### Table of change in volume per atom and distance to the site's neighbours for point defects in crystals that contain iron

The table covers 10 point defects in crystals that contain iron. Their change in volume per atom and distance to the site's neighbours were obtained from calculations with PBE in the unnamed plane-wave code.

| crystal | crystal structure | defect | change in volume (%) | mean distance to neighbours (Å) |
|---|---|---|---|---|
| Na2FeO4 | Cmcm | 8.33% Mg | −3.66 | 2.14 |
| FeB | Pnma | 25% Co | −0.52 | 2.12 |
| Fe5Co | Cmmm | 11.1% Ni | 0.02 | 2.47 |
| Fe3CoNi3Pt5 | P2/m | 8.33% Al | 0.02 | 2.67 |
| FeMoAs2 | Pmn2_1 | 12.5% W | 0.11 | 2.56 |
| FeCoPd2 | Pmmm | Ga-doped, cell of 32 atoms | 0.39 | 2.72 |
| Ti2MnFe | P4/mmm | Au-doped, +1.5% biaxial strain in the (001) plane, cell of 32 atoms | 0.87 | 2.70 |
| Fe2Co3Ni3 | Pmmm | 16.7% Mn | 1.32 | 2.54 |
| FeTeS | Pmn2_1 | 25% Bi | 1.37 | 2.62 |
| MnFe2Pt | Pmm2 | 25% Pb | 3.56 | 2.72 |

MnFe2Pt with 25% Pb has the largest change in volume per atom in the table (3.56 %), and Na2FeO4 with 8.33% Mg has the smallest change in volume per atom (−3.66 %). The change in volume per atom follows the distance to the site's neighbours in most cases: a larger distance to the site's neighbours, a larger change in volume per atom. Fe3CoNi3Pt5 with 8.33% Al and Fe2Co3Ni3 with 16.7% Mn do not follow this: Fe3CoNi3Pt5 with 8.33% Al has the larger distance to the site's neighbours (2.67 Å against 2.54 Å), but its change in volume per atom is smaller (0.02 % against 1.32 %). Na2FeO4 with 8.33% Mg and FeB with 25% Co are close in distance to the site's neighbours, at 2.14 Å and 2.12 Å, yet their change in volume per atom differs markedly, −3.66 % for Na2FeO4 with 8.33% Mg and −0.52 % for FeB with 25% Co.